## Table: outward shift of the neighbours and maximum gap near the Fermi level of point defects in crystals that contain silicon

The table lists outward shift of the neighbours and maximum gap near the Fermi level for 18 point defects in crystals that contain silicon. All values were calculated with PBE in GPAW.

```
crystal,crystal structure,defect,mean outward shift of neighbours (Å),max. gap near the Fermi level (eV)
Si3N4,Fd-3m,"Si vacancy (4-fold site), cell of 27 atoms",0.31,2.1
SiPbC2,P-4m2,"Pb-on-Si antisite, cell of 32 atoms",0.31,1.0
Si5Sn3,P-43m,"Sn-on-Si antisite (next to 1 Si and 3 Sn), cell of 32 atoms",0.16,0.3
Si3Ge3N8,R-3m,"Ge vacancy (4-fold site), cell of 27 atoms",0.16,2.2
ZrSiO4,I4_1/a,"Zr vacancy, cell of 23 atoms",0.15,3.6
Ge2SiN4,I-42d,"Ge-on-Si antisite, cell of 28 atoms",0.10,2.2
Si3Ge7,R3m,"Ge-on-Si antisite (site 2 of 3), cell of 30 atoms",0.04,0.4
Si7Ge3,Cm,"Ge-on-Si antisite (site 4 of 7), cell of 30 atoms",0.04,0.6
SiGe2,P3m1,"Ge-on-Si antisite (site 1 of 2), cell of 24 atoms",0.04,0.3
Si3Ge5,P3m1,"Si-on-Ge antisite (site 1 of 5), cell of 32 atoms",-0.04,0.3
SiGe,Amm2,"Si-on-Ge antisite (next to 1 Ge and 3 Si), −1.2% biaxial strain in the (100) plane, cell of 32 atoms",-0.04,0.4
Si2Ge,Cm,"Si-on-Ge antisite (site 3 of 4), cell of 36 atoms",-0.04,0.4
SiGe4SnN8,C2/m,"Si-on-Ge antisite (4-fold site), cell of 28 atoms",-0.08,1.2
SiGeS4,I-4,"Si-on-S antisite, cell of 30 atoms",-0.14,1.3
SiC,P6_3mc,"C-on-Si antisite (site 3 of 3), cell of 48 atoms",-0.19,1.9
Sc2Si2O7,C2/m,"O vacancy (site 3 of 3), cell of 32 atoms",-0.21,2.4
TiSiC2,R3m,"C-on-Si antisite, cell of 28 atoms",-0.25,1.1
SiGeN2O,Cm,"O vacancy (next to 2 Ge), cell of 29 atoms",-0.26,2.8
```

Knowing the maximum gap near the Fermi level of a crystal here does not help to guess its outward shift of the neighbours.